### Exercise: comparing minimum direct gaps across crystals that contain aluminium

Here are 9 crystals that contain aluminium together with their minimum direct gaps. These values are calculated, not measured: the method is mBJ, and the program is VASP 6.6.1. The structures used here were relaxed beforehand with PBE. The mean atomic mass is not a result of the calculations. It follows directly from the chemical formula.

\begin{tabular}{lrr}
\hline
crystal & minimum direct gap (eV) & mean atomic mass (u) \\
\hline
Al4C3 (R-3m) & 2.71 & 21 \\
Zn2Al3GaO8 (Cm) & 3.76 & 29 \\
AlGa3O6 (Cm) & 4.59 & 33 \\
TaAlO4 (C2/m) & 5.60 & 45 \\
TaAlO4 (Cmmm) & 3.23 & 45 \\
LuAlO3 (R-3c) & 7.03 & 50 \\
Rb6AlGaO6 (Cm) & 4.79 & 50 \\
Al3GaAs3P (R3m) & 2.06 & 51 \\
Al2InSbAs2 (Imm2) & 0.98 & 73 \\
\hline
\end{tabular}

Reading down the minimum direct gap column, LuAlO3 has the largest value at 7.03 eV, and Al2InSbAs2 has the smallest at 0.98 eV. In this set of crystals, knowing the mean atomic mass tells us little about the minimum direct gap. Among the crystals, 6 contain oxygen. Their minimum direct gap averages 4.83 eV, and that of the other crystals averages 1.92 eV. LuAlO3 and Al3GaAs3P are close in mean atomic mass (50 u and 51 u) and still differ clearly in minimum direct gap (7.03 eV and 2.06 eV).